Computed lattice parameter b, mean nearest-neighbour distance and bulk modulus for crystals of space group C222 that contain tin

Using the unnamed code with PBEsol, we computed the lattice parameter b, mean nearest-neighbour distance and bulk modulus of 8 crystals of space group C222 that contain tin, and the table reports the results.

| crystal | b (Å) | mean nearest-neighbour distance (Å) | bulk modulus (GPa) |
|---|---|---|---|
| AuPdSn8 | 11.508 | 2.7937 | 65.3 |
| PdPtSn8 | 11.418 | 2.7829 | 71.2 |
| NiAuSn8 | 11.421 | 2.7125 | 65.2 |
| AuPtSn8 | 11.547 | 2.7988 | 66.5 |
| CuAuSn8 | 11.608 | 2.7725 | 61.9 |
| Sn9Pb3O16 | 12.310 | 2.1356 | 50.5 |
| CoAuSn8 | 11.312 | 2.6858 | 67.9 |
| NiCuSn8 | 11.497 | 2.7019 | 65.2 |

A larger lattice parameter b is mostly accompanied by a lower bulk modulus in this set, though not in every case. Compared with NiAuSn8, AuPtSn8 has a larger lattice parameter b (11.547 Å versus 11.421 Å) but a bulk modulus that is higher (66.5 GPa versus 65.2 GPa), contrary to the general tendency. The lattice parameter b ranges from 11.312 Å for CoAuSn8 to 12.310 Å for Sn9Pb3O16.